This table covers 12 sheets that contain chlorine. For each, it gives the layer spacing and energy above the bulk. We calculated them with r2SCAN+D3(BJ) in the unnamed code.

```
crystal           form  layer spacing (Å)  energy above the bulk (J/m²)
Cu2WP2Cl2     4 layers             5.1892                         0.444
ZrTiP2Cl2     3 layers             6.0046                         0.369
CaCl2O4       2 layers             6.1306                         0.329
Sn2AsPCl2     2 layers             6.5378                         0.303
Ti4BrN4Cl3    2 layers             7.9622                         0.277
YZrCl2        2 layers             9.1240                         0.271
GaTeCl        2 layers             7.2571                         0.249
Zr2TiSnN4Cl4  2 layers             8.0525                         0.247
NaNbCl6       2 layers             9.4458                         0.229
CuCl2         4 layers             5.7504                         0.228
CdCl2         2 layers             5.8747                         0.201
AlCl3         2 layers             5.8557                         0.196
```

In this set, the layer spacing does not follow the energy above the bulk in any clear way. In this table, the layer spacing of NaNbCl6 is the largest, at 9.4458 Å. That of Cu2WP2Cl2 is the smallest, at 5.1892 Å.